This table holds minimum optical phonon frequency and volume per atom for 12 crystals of space group R3m, all calculated in VASP 6.6.1 at the PBEsol level.

| crystal | min. optical phonon at Γ (cm⁻¹) | volume per atom (Å³) |
|---|---|---|
| AlHgSbSe | 28.9 | 28.975 |
| Hg5Te2Se2S | 16.3 | 30.450 |
| AlInBiAs | 35.5 | 29.982 |
| AlHgAsSe | 33.1 | 25.467 |
| Zn2TeSe | 45.2 | 25.154 |
| Al3Ga2Sb4P | 36.2 | 27.120 |
| GaCuTeS | 46.9 | 22.274 |
| In4Sb2AsP | 27.4 | 30.636 |
| BaSrNCl | 81.9 | 24.745 |
| CsSe3Cl | -54.6 | 41.850 |
| KAsCO | 47.2 | 27.547 |
| AlInB2N4 | 91.8 | 9.238 |

Volume per atom and minimum optical phonon frequency tend to move in opposite directions: where volume per atom is larger, minimum optical phonon frequency is usually lower. The tendency does not hold for KAsCO and AlHgAsSe. Despite a larger volume per atom (27.547 Å³ against 25.467 Å³), KAsCO has a higher minimum optical phonon frequency, 47.2 cm⁻¹ against 33.1 cm⁻¹. The largest volume per atom in the table belongs to CsSe3Cl (41.850 Å³), the smallest to AlInB2N4 (9.238 Å³).

In the phonon frequency table, a negative value marks an imaginary frequency, so the structure is not stable as given. Not all of these crystals are known to be makeable. Some are purely hypothetical, and these calculations cannot tell which can be made.